Below, 9 crystals of space group P4/mmm are listed together with their longitudinal speed of sound, Debye temperature and mean nearest-neighbour distance, which were obtained from PET-OMAD-S calculations in UPET 0.3.1.

```
crystal    longitudinal speed of sound (km/s)  elastic Debye temperature (K)  mean nearest-neighbour distance (Å)
RuOsSi2                                   6.1                          466.1                                 2.53
PtRu                                      5.5                          418.8                                 2.70
Ca2CdSnS4                                 5.1                          332.0                                 2.80
Ta2NbRu3                                  4.8                          297.8                                 2.68
Ca2TeSe                                   4.5                          280.8                                 3.05
CuPt                                      4.2                          278.1                                 2.63
Hf3Pd5                                    4.1                          250.0                                 2.76
Sr2TeSe                                   3.7                          224.8                                 3.21
Ba2TeSe                                   3.4                          183.4                                 3.38
```

For RuOsSi2 a Debye temperature of 466.1 K was obtained, the highest in the set, and for Ba2TeSe one of 183.4 K, the lowest. When the crystals are sorted by longitudinal speed of sound, they stand in exactly the same order as when sorted by Debye temperature.